This table covers 10 crystals of space group Pmm2. For each, the isotopically pure lattice thermal conductivity at 300 K, bulk modulus, Young's modulus and Poisson's ratio were computed with PBEsol. The unnamed code was used.

<table>
<tr><th>crystal</th><th>lattice thermal conductivity at 300 K, single isotopes (W/(m K))</th><th>bulk modulus (GPa)</th><th>Young's modulus (GPa)</th><th>Poisson's ratio</th></tr>
<tr><td>Ga6Sb5P</td><td>14.3</td><td>54.2</td><td>80.56</td><td>0.25</td></tr>
<tr><td>SrTi2PbO6</td><td>3.3</td><td>122.3</td><td>180.00</td><td>0.25</td></tr>
<tr><td>Ga2In2Sb3As</td><td>9.4</td><td>49.5</td><td>65.49</td><td>0.28</td></tr>
<tr><td>GaIn3Sb4</td><td>9.2</td><td>44.5</td><td>55.92</td><td>0.29</td></tr>
<tr><td>GaIn5SbP5</td><td>11.5</td><td>63.2</td><td>77.70</td><td>0.30</td></tr>
<tr><td>In6Sb5P</td><td>7.3</td><td>45.5</td><td>55.73</td><td>0.30</td></tr>
<tr><td>MgZn5Te6</td><td>12.5</td><td>47.5</td><td>54.96</td><td>0.31</td></tr>
<tr><td>Ga2In2Bi3As</td><td>2.7</td><td>42.6</td><td>46.86</td><td>0.32</td></tr>
<tr><td>CdHgSeS</td><td>1.7</td><td>55.9</td><td>41.78</td><td>0.38</td></tr>
<tr><td>Hg4SeS3</td><td>1.0</td><td>57.8</td><td>41.75</td><td>0.38</td></tr>
</table>

Crystals with a higher Poisson's ratio mostly have a lower Young's modulus. This is a tendency, not a strict rule. One exception is GaIn5SbP5 compared with GaIn3Sb4: GaIn5SbP5 has the higher Poisson's ratio of the two (0.30 against 0.29), yet its Young's modulus is higher (77.70 GPa against 55.92 GPa). Averaged over the 5 crystals that contain antimony, the Poisson's ratio is 0.28. Averaged over the others, it is 0.33. The calculations leave open whether all of these crystals can be made. Some are known only on paper.